## Calculated distance to the site's neighbours and change in volume per atom of point defects in crystals that contain oxygen

The table lists the distance to the site's neighbours and change in volume per atom of 16 point defects in crystals that contain oxygen, calculated with WC in GPAW.

```
crystal,crystal structure,defect,mean distance to neighbours (Å),change in volume (%)
HfO2,P4_2/nmc,25% W,2.037,-2.668
HfMoCO,P3m1,25% Nb,2.285,-1.227
TiSi2O6,C222,16.7% F,1.773,0.468
ZnCdO2,P3m1,"25% N, −2.4% biaxial strain in the (0001) plane",2.108,0.865
WO2,rutile,25% N,1.973,1.017
CsSbO3,cubic perovskite,25% Sn,2.134,1.036
CaLi2SiO4,I-42m,"Ge-doped, cell of 32 atoms",1.776,1.565
CaSb2O6,P-31m,16.7% N,2.070,1.657
WO3,ReO3 type,16.7% N,1.942,2.123
CdO,rock salt,25% In,2.363,2.395
LiH2BrO,Cmcm,25% Te,2.444,4.195
ZnO,zinc blende,12.5% Pb,2.241,7.925
TaWO4,Cmmm,12.5% Br,2.598,16.807
Y2O3,P-3m1,11.1% As,2.737,16.840
LiNbO2,P6_3/mmc,25% Se,2.610,19.532
HfSiO4,Cmmm,25% Cl,2.648,26.033
```

As a rule, the distance to the site's neighbours is larger where the change in volume per atom is larger. WO3 with 16.7% N is an exception: its change in volume per atom is larger than that of HfMoCO with 25% Nb (2.123 % against -1.227 %), yet its distance to the site's neighbours is smaller (1.942 Å against 2.285 Å).